Calculations with r2SCAN in the unnamed code were carried out for 6 crystals of space group Imma, and the resulting formation energy and density are tabulated below. Unlike the other values, the mean atomic mass is obtained from the formula alone.

| crystal | mean atomic mass (u) | formation energy (eV/atom) | density (g/cm³) |
|---|---|---|---|
| WMoN | 97.9 | -0.24 | 13.4 |
| WSnS4 | 71.8 | -0.52 | 5.2 |
| TiMoN | 52.6 | -0.91 | 7.3 |
| TiWS4 | 60.0 | -1.03 | 5.3 |
| LiMoBiO6 | 45.3 | -1.51 | 4.8 |
| SrSnO3 | 50.9 | -2.48 | 6.4 |

WMoN has the highest formation energy of the table, -0.24 eV/atom, and SrSnO3 the lowest, -2.48 eV/atom. Crystals with a higher formation energy tend to have a higher mean atomic mass as well. An exception is TiMoN: its formation energy is higher than that of TiWS4 (-0.91 eV/atom against -1.03 eV/atom), yet its mean atomic mass is lower (52.6 u against 60.0 u). For the 3 crystals that contain tungsten, the formation energy averages -0.60 eV/atom. The remaining crystals average -1.63 eV/atom.